### Gold vacancies compared by defect formation energy and density of states near the Fermi level

We calculate the defect formation energy and density of states near the Fermi level of 14 gold vacancies with PBEsol in VASP 6.6.1 and collect the values in the table below.

\begin{tabular}{lrrrr}
\hline
crystal & crystal structure & defect & defect formation energy (eV) & DOS within 0.4 eV of the Fermi level (states/eV per atom) \\
\hline
Li4Au2SiSn & R3m & Au vacancy (11-fold site), cell of 31 atoms & 1.777 & 0.27 \\
CuAu3 & Cu3Au type & Au vacancy, cell of 31 atoms & 0.804 & 0.28 \\
MgAu & CsCl type & Au vacancy, cell of 31 atoms & 1.142 & 0.28 \\
Au5Sn & R32 & Au vacancy (next to 9 Au and 3 Sn), cell of 23 atoms & 0.334 & 0.29 \\
CaAu5 & F-43m & Au vacancy (16-fold site), cell of 23 atoms & 0.015 & 0.29 \\
Ag3Au & P-6m2 & Au vacancy, cell of 35 atoms & 0.883 & 0.31 \\
AlGa7Au4 & Amm2 & Au vacancy (next to 2 Al and 6 Ga), cell of 23 atoms & 1.804 & 0.34 \\
SrAu5 & P6/mmm & Au vacancy (8-fold site), cell of 35 atoms & 0.920 & 0.35 \\
In3Au2Sn & R3m & Au vacancy (next to 7 In and 1 Sn), cell of 23 atoms & 1.103 & 0.37 \\
Al4CuAu & Cccm & Au vacancy, cell of 35 atoms & 1.571 & 0.37 \\
MnAuSn & half-Heusler & Au vacancy, cell of 23 atoms & 1.602 & 0.37 \\
Hf2Au & I4/mmm & Au vacancy, −0.75\% biaxial strain in the (001) plane, cell of 26 atoms & 0.943 & 0.54 \\
AgAu2Pt3 & Amm2 & Au vacancy (site 1 of 2), cell of 35 atoms & 0.805 & 0.58 \\
MnAu & CsCl type & Au vacancy, cell of 31 atoms & 1.591 & 0.62 \\
\hline
\end{tabular}

The Au vacancy in CaAu5 shows the lowest defect formation energy, 0.015 eV, and the Au vacancy in AlGa7Au4 the highest, 1.804 eV. The density of states near the Fermi level and the defect formation energy show no clear relation in this table.